## Calculated ionisation energy, band gap and mean nearest-neighbour distance for sheets that contain indium

For 10 sheets that contain indium, the ionisation energy, band gap and mean nearest-neighbour distance were calculated with PBEsol using Quantum ESPRESSO, and the results are collected in the table below.

\begin{tabular}{lrrr}
\hline
crystal & ionisation energy (eV) & band gap (eV) & mean nearest-neighbour distance (Å) \\
\hline
InCl & 5.221 & 2.649 & 2.80 \\
In4BrCl3 & 5.010 & 2.417 & 2.84 \\
InBr & 4.979 & 2.260 & 2.96 \\
In4Br3Cl & 4.745 & 2.088 & 2.92 \\
GaIn2Se3 & 5.915 & 1.636 & 2.55 \\
GaIn2Te3 & 5.392 & 1.556 & 2.69 \\
NaInI4 & 6.269 & 1.482 & 2.94 \\
Zn2In2O5 & 8.048 & 1.436 & 2.12 \\
In2Cd2O5 & 7.716 & 0.903 & 2.23 \\
In2PBr & 5.500 & 0.181 & 2.65 \\
\hline
\end{tabular}

If the crystals are compared in pairs, the one with the larger mean nearest-neighbour distance usually has the lower ionisation energy. NaInI4 and InCl go against this tendency. The mean nearest-neighbour distance is larger for NaInI4 (2.94 Å) than for InCl (2.80 Å), whereas the ionisation energy of NaInI4, 6.269 eV, is higher than that of InCl, 5.221 eV. In4Br3Cl and NaInI4 have nearly the same mean nearest-neighbour distance (2.92 Å and 2.94 Å), but clearly different values of ionisation energy: 4.745 eV and 6.269 eV.